# A table of change in volume per atom, maximum atomic spin moment and distance to the site's neighbours for point defects in crystals that contain nitrogen

Below are 9 point defects in crystals that contain nitrogen. For each one the table gives the change in volume per atom, maximum atomic spin moment and distance to the site's neighbours, as calculated with PBE in Quantum ESPRESSO.

\begin{tabular}{lrrrrr}
\hline
crystal & crystal structure & defect & change in volume (\%) & max. spin moment of an atom (μB) & mean distance to neighbours (Å) \\
\hline
YGa6InN8 & P-42m & Co-doped, cell of 32 atoms & -0.209 & 2.539 & 1.9864 \\
Zr2HfCrN4 & R3m & Mo-doped, cell of 32 atoms & 1.105 & 2.031 & 2.2242 \\
HfCrCN & Cm & Ge-doped, cell of 32 atoms & 3.368 & 1.938 & 2.4921 \\
InN & rock salt & 25\% V & -4.507 & 1.537 & 2.3238 \\
Si2N2O & Cmc2\_1 & C-doped, cell of 30 atoms & 1.437 & 0.399 & 1.8196 \\
Si3Ge3N8 & Pm & C-doped, cell of 28 atoms & 1.378 & 0.397 & 1.8525 \\
Si2GeN4 & I-42d & C-doped, cell of 28 atoms & 1.153 & 0.387 & 1.8617 \\
Al4P3N & P-43m & Ge-doped, cell of 32 atoms & 0.918 & 0.171 & 2.4414 \\
Zr3N4 & Fd-3m & 16.7\% Al & -3.641 & 0.115 & 1.9996 \\
\hline
\end{tabular}

Knowing the change in volume per atom of a crystal in this set tells you little about its distance to the site's neighbours.